## A table of density of states near the Fermi level and net spin moment per atom for films that contain tungsten

The values in the table below are the density of states near the Fermi level and net spin moment per atom of 6 films that contain tungsten, calculated with PBE using CP2K 2026.2. The crystal structures themselves had been relaxed beforehand with PBEsol.

| crystal | crystal structure | film | DOS within 0.2 eV of the Fermi level (states/eV per atom) | net moment per atom (μB) |
|---|---|---|---|---|
| VWMo3C5(010) | – | 14 Å, V at the surface | 0.453 | 0.000 |
| TaWMo3C5(010) | – | 14 Å, Ta at the surface | 0.452 | 0.000 |
| NbWMo3C5(010) | – | 14 Å, Nb at the surface | 0.416 | 0.000 |
| VWSi4(0001) | – | 9 Å, V at the surface | 0.548 | 0.160 |
| FeW3(110) | Fm-3m | 8.7 Å | 0.971 | 0.461 |
| Mn2Ni5W3(110) | – | 9 Å, Mn at the surface | 0.915 | 0.750 |

The mean net spin moment per atom is 0.000 μB for the 3 crystals that contain molybdenum and 0.457 μB for all the others. The density of states near the Fermi level follows the net spin moment per atom fairly well, in the sense that crystals whose net spin moment per atom is larger mostly have a higher density of states near the Fermi level too. Mn2Ni5W3(110) and FeW3(110) go against the trend. With a net spin moment per atom of 0.750 μB, Mn2Ni5W3(110) lies above FeW3(110) at 0.461 μB, while its density of states near the Fermi level is lower, at 0.915 states/eV per atom against 0.971 states/eV per atom.